### Crystals of three elements, bulk modulus, formation energy, maximum zone-centre phonon frequency without LO shift and volume per atom from calculation

This table gives bulk modulus, formation energy, maximum zone-centre phonon frequency without LO shift and volume per atom for 8 crystals of three elements, all values calculated with PBEsol in VASP 6.6.1.

```
crystal,bulk modulus (GPa),formation energy (eV/atom),"max. phonon at Γ, no LO shift (cm⁻¹)",volume per atom (Å³)
AgAuTe (Cmcm),42.05,0.07,191,24.55
TaNb2Ru3 (P4/mmm),255.84,-0.23,213,15.51
Sc2ZnPb (P4/mmm),72.95,-0.37,222,20.60
Pb3Se2S (P-3m1),55.91,-0.54,201,27.46
TeSO6 (R-3),136.62,-0.72,773,9.59
Ti2CN4 (P-3m1),184.35,-0.97,2097,10.34
BaHF (half-Heusler),45.60,-2.17,746,19.91
TiZnO3 (C2/m),126.39,-2.39,810,11.54
```

The highest bulk modulus, 255.84 GPa, belongs to TaNb2Ru3, the lowest, 42.05 GPa, to AgAuTe. A higher bulk modulus tends to go with a smaller volume per atom. Although the bulk modulus of TaNb2Ru3 is higher than that of TeSO6 (255.84 GPa against 136.62 GPa), its volume per atom is larger (15.51 Å³ against 9.59 Å³).